The values in the following table are gap between filled and empty levels and distance to the site's neighbours for 7 point defects in crystals that contain silver, all computed with PBEsol in the unnamed code.

| crystal | crystal structure | defect | gap between filled and empty levels (eV) | mean distance to neighbours (Å) |
|---|---|---|---|---|
| In4CuAg3Te8 | P-4 | Zn-doped, cell of 32 atoms | 0.000 | 2.64 |
| Ga2CuAgTe2Se2 | C2 | I-doped, cell of 40 atoms | 0.000 | 2.80 |
| GaInCuAgSe4 | I-4 | Pb-doped, cell of 32 atoms | 0.000 | 2.89 |
| Ag2SiTe3 | Cmc2_1 | Au-doped, cell of 36 atoms | 0.367 | 2.71 |
| Ag2O3 | Fdd2 | 8.33% In | 0.425 | 2.15 |
| AlAgS2 | P3m1 | 2.78% Te | 1.444 | 2.61 |
| AgCSN | C2/c | Te-doped, cell of 32 atoms | 2.113 | 2.03 |

On the whole, the gap between filled and empty levels falls as the distance to the site's neighbours rises: where the distance to the site's neighbours is larger, the gap between filled and empty levels is mostly smaller. Au-doped Ag2SiTe3 and Zn-doped In4CuAg3Te8 go against this tendency. Au-doped Ag2SiTe3 has the larger distance to the site's neighbours (2.71 Å against 2.64 Å), yet its gap between filled and empty levels is larger (0.367 eV against 0.000 eV).

Zn-doped In4CuAg3Te8 and AlAgS2 with 2.78% Te have nearly the same distance to the site's neighbours (2.64 Å and 2.61 Å), but their gaps between filled and empty levels differ clearly, 0.000 eV against 1.444 eV. Among the 3 crystals that contain copper, the mean gap between filled and empty levels is 0.000 eV, compared with 1.087 eV for the remaining ones.